A table of maximum atomic spin moment and maximum gap near the Fermi level for point defects in crystals that contain phosphorus

Using VASP with PBE, we obtained the maximum atomic spin moment and maximum gap near the Fermi level of 8 point defects in crystals that contain phosphorus, listed below.

\begin{tabular}{lrrrr}
\hline
crystal & crystal structure & defect & max. spin moment of an atom (μB) & max. gap near the Fermi level (eV) \\
\hline
BP & I-4m2 & P vacancy, +1.6\% biaxial strain in the (001) plane, cell of 31 atoms & 0.092 & 0.7 \\
Al5AsP4 & R3m & Al vacancy (site 3 of 5), cell of 69 atoms & 0.240 & 1.1 \\
LaPO4 & I4\_1/amd & Cl-doped, cell of 36 atoms & 0.282 & 2.1 \\
BPO4 & I-4 & P vacancy, cell of 29 atoms & 0.194 & 4.5 \\
AlGa4P5 & Cm & P interstitial, cell of 31 atoms & 0.146 & 0.7 \\
LiPF6 & R-3 & Sn-doped, +3\% biaxial strain in the (0001) plane, cell of 32 atoms & 0.081 & 6.2 \\
Li3PO4 & Pmn2\_1 & P vacancy, cell of 31 atoms & 1.105 & 3.5 \\
Y2P3H6F3 & P321 & P interstitial, cell of 43 atoms & 0.220 & 1.9 \\
\hline
\end{tabular}

Here the maximum gap near the Fermi level and the maximum atomic spin moment appear largely unrelated. For the 3 crystals that contain oxygen, the maximum atomic spin moment averages 0.527 μB. The other crystals average 0.156 μB.